# Crystals that contain scandium: calculated elastic constant C11 and mean nearest-neighbour distance

Using PET-OMat-S in UPET, we computed the elastic constant C11 and mean nearest-neighbour distance of 18 crystals that contain scandium. The table summarizes what came out.

```
crystal                C11 (GPa)  mean nearest-neighbour distance (Å)
Y3Mg4Sc (Im-3m)            52.95                                 3.25
La3ScAg4 (Im-3m)           75.12                                 3.24
ScAuSn (half-Heusler)     120.97                                 2.82
ScZnSb (half-Heusler)      53.62                                 2.81
Li2ScTiRh4 (R-3m)         202.40                                 2.58
ScHfNi4 (F-43m)           229.44                                 2.58
ScAgS2 (R3m)               98.19                                 2.52
Sc3AlC (Pm-3m)            208.75                                 2.44
Sc3MoN (Pm-3m)            181.37                                 2.38
ScIn3N4 (Pm-3m)           260.63                                 2.33
ScInN2 (R-3m)             342.04                                 2.29
Sc5In2N7 (I4/mmm)         376.27                                 2.25
Sc2AsN (P3m1)              91.38                                 2.24
Sc3AlInN5 (R3m)           373.87                                 2.22
ScAlGaN3 (I4mm)           418.51                                 2.04
Sc2CrFeO6 (R3)            299.07                                 2.02
Sc2FeCoO6 (R3)            294.72                                 1.99
ScBN2 (R-3m)              241.76                                 1.98
```

The mean nearest-neighbour distance spans a range from 1.98 Å for ScBN2 up to 3.25 Å for Y3Mg4Sc. The table shows an inverse tendency between mean nearest-neighbour distance and elastic constant C11. A larger mean nearest-neighbour distance mostly comes with a lower elastic constant C11. ScHfNi4 and Sc2AsN go against this tendency. The mean nearest-neighbour distance of ScHfNi4 (2.58 Å) is larger than that of Sc2AsN (2.24 Å), yet its elastic constant C11 (229.44 GPa) is higher than the elastic constant C11 of Sc2AsN (91.38 GPa). A second exception is Sc5In2N7, which has a larger mean nearest-neighbour distance than ScBN2 (2.25 Å against 1.98 Å), yet its elastic constant C11 is higher than that of ScBN2 (376.27 GPa against 241.76 GPa). Sc2AsN and Sc3AlInN5 have nearly the same mean nearest-neighbour distance (2.24 Å and 2.22 Å), but clearly different elastic constant C11: 91.38 GPa against 373.87 GPa.